**Computed elastic constant C12, density and volume per atom of crystals of space group P-6m2**

The following table reports calculated values of the elastic constant C12, density and volume per atom for 6 crystals of space group P-6m2, obtained at the vdW-DF-C09 level in SIESTA. The mean atomic mass given in the table is not a calculated result but follows directly from the chemical formula.

| crystal | C12 (GPa) | mean atomic mass (u) | density (g/cm³) | volume per atom (Å³) |
|---|---|---|---|---|
| AlN | 319 | 20.5 | 3.0 | 11.335 |
| BN | 230 | 12.4 | 2.4 | 8.433 |
| ReSnS4 | 100 | 72.2 | 6.2 | 19.369 |
| LaScO3 | 106 | 46.4 | 4.2 | 18.460 |
| MoSnS4 | 63 | 57.1 | 4.9 | 19.508 |
| B2PN | 236 | 16.7 | 2.3 | 11.786 |

Taken together, the entries show the elastic constant C12 falling as the volume per atom grows in most cases, so that a larger volume per atom mostly goes with a lower elastic constant C12. One pair that goes against it is AlN and BN. Although AlN has the larger volume per atom, 11.335 Å³ compared with 8.433 Å³, its elastic constant C12 of 319 GPa is higher than the 230 GPa of BN. MoSnS4 has the lowest elastic constant C12 in the table, 63 GPa, whereas that of AlN, 319 GPa, is the highest. The 3 crystals that contain nitrogen have a mean elastic constant C12 of 262 GPa, compared with 90 GPa for the remainder.